## The density and volume per atom of crystals that contain germanium, calculated

For 13 crystals that contain germanium, the table shows density and volume per atom. These are results of MACE-MPA-0 calculations run in MACE. Mean atomic mass is not a calculated result. It follows from the formula.

```
crystal	structure	density (g/cm³)	mean atomic mass (u)	volume per atom (Å³)
Ba2GeSe2S2	P2_1/m	4.411	81.3	30.6
LaGeSn	I-4m2	6.634	110.1	27.6
ZrSi2Ge3	I-4m2	4.257	60.9	23.7
Ge5C	P3m1	5.378	62.5	19.3
TiTaGe2	Immm	9.405	93.5	16.5
TiNbGe4	Amm2	7.318	71.9	16.3
Hf3Rh3Si2Ge	P-6	11.125	108.1	16.1
Hf2Si2GeSnN8	Pm	6.182	51.2	13.7
Hf2GeSnO8	I-4m2	7.380	56.4	12.7
GaInSiGeO7	P1	5.037	36.1	11.9
Co5Si3Ge2	C2/m	7.790	52.4	11.2
Zn4SiGeSn2O12	R3	6.256	39.6	10.5
MgGeO3	R-3	4.774	29.0	10.1
```

Ba2GeSe2S2 has the largest volume per atom in the table, at 30.6 Å³, and MgGeO3 the smallest, at 10.1 Å³. A higher mean atomic mass tends to go with a larger volume per atom, though not in every case. Hf3Rh3Si2Ge and ZrSi2Ge3 are an exception. The mean atomic mass of Hf3Rh3Si2Ge, 108.1 u, exceeds that of ZrSi2Ge3, 60.9 u, yet the volume per atom of Hf3Rh3Si2Ge is smaller: 16.1 Å³ against 23.7 Å³. The mean atomic mass hardly differs between LaGeSn and Hf3Rh3Si2Ge, 110.1 u and 108.1 u. Their volume per atom does: 27.6 Å³ and 16.1 Å³.